The table below lists the surface energy, work function and density of states near the Fermi level of 14 films with (10-10) faces, as calculated with r2SCAN in GPAW 26.7.0.

```
crystal,crystal structure,film,surface energy (J/m²),work function (eV),DOS within 0.2 eV of the Fermi level (states/eV per atom)
Y(10-10),hcp,12.5 Å,1.0,3.39,1.74
Ir(10-10),hcp,9.4 Å,2.4,5.59,1.12
NiAs(10-10),NiAs type,9.4 Å,0.9,5.02,0.68
NbMo2(10-10),P-3m1,15.5 Å,3.1,3.94,0.68
TiPdGe(10-10),P-62m,7.6 Å,1.7,4.32,0.63
ZrAlNi(10-10),P-62m,17.8 Å,2.3,3.70,0.56
Ta2C(10-10),CdI2 type,13.4 Å,3.9,3.69,0.56
HfAl2(10-10),P6_3/mmc,9.0 Å,1.8,3.88,0.43
TiMoN2(10-10),P-3m1,9.8 Å,2.0,4.20,0.42
Cu2Ag(10-10),P-3m1,4.7 Å,1.3,4.49,0.38
Ta2NbC3(10-10),P-3m1,5.4 Å,3.3,4.23,0.34
HfTiN2(10-10),P-3m1,8.9 Å,2.6,3.86,0.34
ZnGaAu(10-10),P-62m,18.8 Å,0.9,4.68,0.33
MgAl2AgAu2(10-10),P-3m1,11.6 Å,1.2,4.72,0.28
```

Across these crystals, the work function varied without any evident pattern with respect to the density of states near the Fermi level. No crystal in the table exceeded Y(10-10) in density of states near the Fermi level (1.74 states/eV per atom), and none fell below MgAl2AgAu2(10-10) (0.28 states/eV per atom).